The table lists the density of states near the Fermi level and Fermi velocity of 12 crystals of two elements, as calculated with LDA in FLEUR. Prior to the calculations, each crystal structure had been relaxed with PBE. The column of mean atomic mass requires no calculation, as it is determined by the formula.

```json
[
  {"crystal": "In2Au", "structure": "antifluorite", "DOS within 0.2 eV of the Fermi level (states/eV per atom)": 0.348, "mean Fermi velocity (×10⁵ m/s)": 11.66, "mean atomic mass (u)": 142},
  {"crystal": "NbW", "structure": "Cmme", "DOS within 0.2 eV of the Fermi level (states/eV per atom)": 0.638, "mean Fermi velocity (×10⁵ m/s)": 6.06, "mean atomic mass (u)": 138},
  {"crystal": "CuBi", "structure": "NiAs type", "DOS within 0.2 eV of the Fermi level (states/eV per atom)": 0.416, "mean Fermi velocity (×10⁵ m/s)": 8.59, "mean atomic mass (u)": 136},
  {"crystal": "Ta2C", "structure": "CdI2 type", "DOS within 0.2 eV of the Fermi level (states/eV per atom)": 0.243, "mean Fermi velocity (×10⁵ m/s)": 3.89, "mean atomic mass (u)": 125},
  {"crystal": "TaN", "structure": "rock salt", "DOS within 0.2 eV of the Fermi level (states/eV per atom)": 0.384, "mean Fermi velocity (×10⁵ m/s)": 9.84, "mean atomic mass (u)": 97},
  {"crystal": "TaSi2", "structure": "I4/mmm", "DOS within 0.2 eV of the Fermi level (states/eV per atom)": 0.287, "mean Fermi velocity (×10⁵ m/s)": 7.33, "mean atomic mass (u)": 79},
  {"crystal": "Co2Pd", "structure": "CdI2 type", "DOS within 0.2 eV of the Fermi level (states/eV per atom)": 0.930, "mean Fermi velocity (×10⁵ m/s)": 3.56, "mean atomic mass (u)": 75},
  {"crystal": "Al2Sn", "structure": "Immm", "DOS within 0.2 eV of the Fermi level (states/eV per atom)": 0.454, "mean Fermi velocity (×10⁵ m/s)": 13.76, "mean atomic mass (u)": 58},
  {"crystal": "Al2Ga", "structure": "CdI2 type", "DOS within 0.2 eV of the Fermi level (states/eV per atom)": 0.376, "mean Fermi velocity (×10⁵ m/s)": 13.60, "mean atomic mass (u)": 41},
  {"crystal": "VC", "structure": "rock salt", "DOS within 0.2 eV of the Fermi level (states/eV per atom)": 0.567, "mean Fermi velocity (×10⁵ m/s)": 4.64, "mean atomic mass (u)": 31},
  {"crystal": "TiC", "structure": "rock salt", "DOS within 0.2 eV of the Fermi level (states/eV per atom)": 0.154, "mean Fermi velocity (×10⁵ m/s)": 5.52, "mean atomic mass (u)": 30},
  {"crystal": "VB2", "structure": "P6/mmm", "DOS within 0.2 eV of the Fermi level (states/eV per atom)": 0.417, "mean Fermi velocity (×10⁵ m/s)": 4.79, "mean atomic mass (u)": 24}
]
```

Among these crystals, the Fermi velocity of Al2Sn is the highest, at 13.76 ×10⁵ m/s. That of Co2Pd is the lowest, at 3.56 ×10⁵ m/s. The Fermi velocity and the mean atomic mass show no clear relation in this table. Separating the 3 crystals that contain carbon from the rest gives a mean Fermi velocity of 4.68 ×10⁵ m/s for the former and 8.80 ×10⁵ m/s for the latter.